We report the band gaps of 14 crystals of four elements, calculated at the r2SCANh level with the unnamed code. Structural relaxation was done separately, with PBE. Mean atomic masses are taken from the chemical formulas rather than from the calculations.

| crystal | structure | band gap (eV) | mean atomic mass (u) |
|---|---|---|---|
| V2MnFeO7 | C2 | 0.542 | 29.51 |
| YSc3AlN5 | R3m | 1.095 | 32.08 |
| Mg2ZnCdO4 | Cm | 2.636 | 36.30 |
| BaCaTi2O6 | P4/mmm | 2.979 | 36.91 |
| Mg2ZnCdS4 | Cm | 3.387 | 44.33 |
| BaCaZr2O6 | P4/mmm | 4.613 | 45.59 |
| La2NiSnO6 | P2_1/c | 3.947 | 55.12 |
| Ba3HfTi2O9 | P4mm | 2.970 | 55.35 |
| Ti2AlPd2P | R3m | 1.117 | 61.09 |
| ZrTiPb2O6 | P4/mmm | 3.395 | 64.95 |
| HfTiPb2O6 | P4mm | 3.586 | 73.68 |
| AlIn3Sb2P2 | Amm2 | 0.674 | 84.61 |
| HgSnCO | R3m | 0.255 | 86.83 |
| Ti2AlPt2P | R3m | 1.419 | 90.64 |

Among these crystals, BaCaZr2O6 has the largest band gap (4.613 eV) and HgSnCO the smallest (0.255 eV). We find no clear connection between the band gap and the mean atomic mass in this set.